Crystals that contain gallium: formation energy and net spin moment per atom

ABINIT calculations with PBEsol gave the formation energy and net spin moment per atom of the 9 crystals that contain gallium in the table. Unlike the other columns, the mean atomic mass is fixed by the formula alone.

```
crystal     structure  formation energy (eV/atom)  net moment per atom (μB)  mean atomic mass (u)
TiAl2GaO6          R3                     -2.6968                      0.10                 26.75
Ti2AlGaO6          R3                     -2.6355                      0.20                 28.84
TiAlGa2O6          R3                     -2.4093                      0.10                 31.03
TiGaO3            R3c                     -2.3448                      0.20                 33.12
TiGa3O6            R3                     -2.1227                      0.09                 35.30
Mn2GaB2          Cmmm                     -0.3750                      0.15                 40.24
Mn2GaNiN       P4/mmm                     -0.3723                      0.66                 50.46
GaFe3           Fm-3m                     -0.1166                      1.48                 59.31
Mn2GaAgTe4      I-42m                     -0.0523                      1.23                 99.73
```

The largest net spin moment per atom belongs to GaFe3, at 1.48 μB, and the smallest net spin moment per atom to TiGa3O6, at 0.09 μB. A higher mean atomic mass generally goes with a larger net spin moment per atom here, though not in every case. The tendency fails for TiGa3O6 compared with Ti2AlGaO6. Its mean atomic mass is higher (35.30 u against 28.84 u), but its net spin moment per atom is smaller (0.09 μB against 0.20 μB). Mean net spin moment per atom: 0.14 μB for the 5 crystals that contain oxygen, 0.88 μB for the remaining ones.

Calculations of this kind do not show whether all of these crystals can be made. Some exist only on paper.